For 11 crystals of space group Amm2 that contain aluminium, the mean nearest-neighbour distance and density of states near the Fermi level were calculated with PBE using CP2K, and the results are collected in the table below.

```
crystal       mean nearest-neighbour distance (Å)  DOS within 0.2 eV of the Fermi level (states/eV per atom)
La2AlGa3Ni2                                 2.657                                                       0.70
Al4Ag3                                      2.728                                                       0.31
Al2B2SbN3                                   1.676                                                       0.18
Al2Ni2CuAg                                  2.455                                                       0.39
TiNbAl3RhRu4                                2.588                                                       0.41
Lu2Zr3Al3                                   3.024                                                       0.82
Al2NiCu2Ag3                                 2.640                                                       0.36
Sc2Zr3Al3                                   2.985                                                       0.87
Ta3Nb3Al4                                   2.604                                                       0.37
Y2Zr3Al3                                    2.948                                                       0.84
TiAl3CuPt                                   2.700                                                       0.47
```

Sc2Zr3Al3 has the highest density of states near the Fermi level in the table, at 0.87 states/eV per atom, whereas the lowest density of states near the Fermi level belongs to Al2B2SbN3, at 0.18 states/eV per atom. As the mean nearest-neighbour distance becomes larger, the density of states near the Fermi level mostly becomes higher too, with some exceptions.

Compare Al4Ag3 with TiNbAl3RhRu4: Al4Ag3 has the larger mean nearest-neighbour distance (2.728 Å against 2.588 Å) but the lower density of states near the Fermi level (0.31 states/eV per atom against 0.41 states/eV per atom). A further exception is Al2NiCu2Ag3 compared with Al2Ni2CuAg: Al2NiCu2Ag3 has the larger mean nearest-neighbour distance (2.640 Å against 2.455 Å), yet its density of states near the Fermi level is lower (0.36 states/eV per atom against 0.39 states/eV per atom). The mean nearest-neighbour distance hardly distinguishes La2AlGa3Ni2 from Al2NiCu2Ag3, with 2.657 Å against 2.640 Å. The density of states near the Fermi level, by contrast, is 0.70 states/eV per atom for La2AlGa3Ni2 and 0.36 states/eV per atom for Al2NiCu2Ag3.